This entry collects density of states near the Fermi level, transverse speed of sound, maximum zone-centre phonon frequency without LO shift and Young's modulus of 7 crystals that contain copper. We calculated everything with PBEsol, using GPAW 26.7.0.

```
crystal                    DOS within 0.2 eV of the Fermi level (states/eV per atom)  transverse speed of sound (km/s)  max. phonon at Γ, no LO shift (cm⁻¹)  Young's modulus (GPa)
ZnCuAs (half-Heusler)                                                            0.1                              1.47                                 167.4                  42.23
CuAgSn (I4/mmm)                                                                  0.3                              1.47                                 182.8                  54.47
AlCu2Au (Pmmm)                                                                   0.3                              1.92                                 285.3                 108.62
SrCuH3 (cubic perovskite)                                                        0.1                              3.06                                1035.0                 116.36
CuO (rock salt)                                                                  0.7                              2.48                                 380.7                 124.19
AlNiCu (Imm2)                                                                    0.5                              2.74                                 313.0                 143.22
CuIr2 (I4/mcm)                                                                   1.4                              1.67                                 466.0                 145.77
```

The maximum zone-centre phonon frequency without LO shift runs from 167.4 cm⁻¹ for ZnCuAs up to 1035.0 cm⁻¹ for SrCuH3. Roughly speaking, maximum zone-centre phonon frequency without LO shift follows Young's modulus: a higher Young's modulus mostly goes with a higher maximum zone-centre phonon frequency without LO shift. AlNiCu and SrCuH3 don't fit this. The Young's modulus of AlNiCu is higher (143.22 GPa vs. 116.36 GPa), but its maximum zone-centre phonon frequency without LO shift of 313.0 cm⁻¹ is lower than the 1035.0 cm⁻¹ of SrCuH3.